### Density, mean nearest-neighbour distance and lattice thermal conductivity at 300 K for crystals of four elements

For each of 21 crystals of four elements, the density, mean nearest-neighbour distance and lattice thermal conductivity at 300 K were calculated using PBEsol as implemented in Quantum ESPRESSO, and the results are collected in the following table.

```
crystal,density (g/cm³),mean nearest-neighbour distance (Å),lattice thermal conductivity at 300 K (W/(m K))
ZnCd2Te2Se (I-4m2),5.742,2.6470,5
BeCd2Te2Se (I-4m2),5.623,2.5593,6
AlTlAsP (R3m),5.633,2.4413,16
AlInAsP (R3m),4.273,2.4291,32
YBi2IO4 (P4/mmm),8.042,2.4243,6
Cs2NaYF6 (Fm-3m),4.472,2.3856,1
YBi2ClO4 (P4/mmm),7.698,2.3833,7
Al2GaAsP2 (I-4m2),3.417,2.3832,38
YScInN3 (P3m1),6.371,2.3037,9
ScGaInN3 (P3m1),6.824,2.2034,6
GaInBP3 (P3m1),4.255,2.1950,9
Al3AsPN (Imm2),3.261,2.1816,20
LiGeBSe4 (I-4),4.369,2.1742,5
Sc2AlInN4 (Cmmm),5.521,2.1633,9
ScAl2InN4 (P2/m),5.562,2.1075,14
Al2GaInN4 (I-4),5.182,1.9343,62
MgZnAl4O8 (F-43m),4.062,1.9238,26
AlBAsN (R3m),4.243,1.7910,132
LiPbBO4 (I-4),5.871,1.6312,7
CsAlC2O6 (R-3),3.578,1.5215,3
KAlC2O6 (R-3),2.714,1.4910,5
```

Across the table, the lattice thermal conductivity at 300 K is highest for AlBAsN (132 W/(m K)) and lowest for Cs2NaYF6 (1 W/(m K)). Within this set, the density shows no systematic dependence on the lattice thermal conductivity at 300 K. The mean lattice thermal conductivity at 300 K is 48 W/(m K) for the 5 crystals that contain arsenic and 11 W/(m K) for those that do not.